For 10 elemental crystals, we calculated the density and volume per atom with r2SCAN, running VASP 6.6.1. Here is what came out.

| crystal | density (g/cm³) | volume per atom (Å³) |
|---|---|---|
| Rb (P6/mmm) | 1.55 | 91.44 |
| Na (fcc) | 1.03 | 37.15 |
| Au (R-3m) | 18.44 | 17.74 |
| Si (Cmme) | 1.80 | 25.94 |
| Bi (P6_3/mmc) | 11.08 | 31.31 |
| Te (I4/mmm) | 5.78 | 36.66 |
| Rh (P6_3/mmc) | 12.37 | 13.81 |
| I (hcp) | 5.19 | 40.62 |
| Ir (bcc) | 21.54 | 14.82 |
| Sn (P3_121) | 6.92 | 28.50 |

As a rough rule here, the larger the volume per atom, the lower the density. A case that breaks the pattern is Bi next to Si. Its volume per atom is larger, 31.31 Å³ compared with 25.94 Å³, and still its density is higher, 11.08 g/cm³ compared with 1.80 g/cm³.

Bi ends up denser than Si despite its larger volume per atom, because its mean atomic mass is 208.98 u while that of Si is 28.09 u. The extra mass is enough to account for the difference. The volume per atom ranges from 13.81 Å³ for Rh up to 91.44 Å³ for Rb.